Band gaps across crystals of space group R-3m

The table below lists the band gaps of 11 crystals of space group R-3m, calculated with PBE in VASP 6.6.1. Unlike the other columns, the mean atomic mass comes from the formula alone and not from the calculations.

```
crystal	mean atomic mass (u)	band gap (eV)
Mg4CdO5	28.96	2.297
KAsO2	36.50	0.515
Ga3In2N5	50.88	0.319
HfSnO4	60.20	2.073
YAgS2	65.22	2.045
Cu3Ru	72.93	0.000
NaSbSe2	75.67	0.642
AuSbO2	87.68	0.000
WMo3	117.92	0.000
Pb2SeS	131.36	0.459
Hg2BiBr	172.52	0.000
```

As a rule, though with exceptions, a crystal whose mean atomic mass is higher has a smaller band gap. Not every pair follows it, however. For Pb2SeS the mean atomic mass is 131.36 u and for Cu3Ru it is 72.93 u, so Pb2SeS has the higher mean atomic mass, but its band gap of 0.459 eV is larger than the 0.000 eV found for Cu3Ru.